**Calculated mean nearest-neighbour distance and density of crystals of space group P-6m2 that contain germanium**

Using UPET 0.3.1 and PET-OMat-S, we calculated the mean nearest-neighbour distance and density for 9 crystals of space group P-6m2 that contain germanium, and the table shows the results. The average atomic mass comes from the chemical formula rather than from the calculations.

| crystal | mean nearest-neighbour distance (Å) | mean atomic mass (u) | density (g/cm³) |
|---|---|---|---|
| Li4InGe | 2.6504 | 36 | 3.4 |
| SiGe3 | 2.4400 | 61 | 4.5 |
| Fe7Ge4 | 2.3950 | 62 | 8.0 |
| Mn2CoCuGe2 | 2.4360 | 63 | 8.2 |
| InCo4Ge | 2.4266 | 71 | 9.1 |
| Co2PdRuGe2 | 2.4779 | 78 | 9.7 |
| Mn2CoIrGe2 | 2.4719 | 84 | 10.3 |
| NiPd2RuGe2 | 2.5204 | 86 | 10.1 |
| ZrWGe2 | 2.6296 | 105 | 9.3 |

Of all the crystals here, Mn2CoIrGe2 has the highest density (10.3 g/cm³) and Li4InGe the lowest (3.4 g/cm³). There is a clear tendency here for a higher density to come with a higher mean atomic mass.

Not every crystal fits. Mn2CoIrGe2 has a density of 10.3 g/cm³ and ZrWGe2 one of 9.3 g/cm³, so the density of Mn2CoIrGe2 is higher. Yet the mean atomic mass of Mn2CoIrGe2 is lower: 84 u against 105 u. At first glance ZrWGe2 should be the denser crystal, since its atoms are heavier than those of Mn2CoIrGe2. But each atom also has more space, 18.811 Å³ compared with 13.556 Å³. Because density is mean atomic mass over volume per atom, that larger volume is what puts ZrWGe2 behind. The 4 crystals that contain cobalt have a mean density of 9.3 g/cm³, compared with 7.1 g/cm³ for the rest.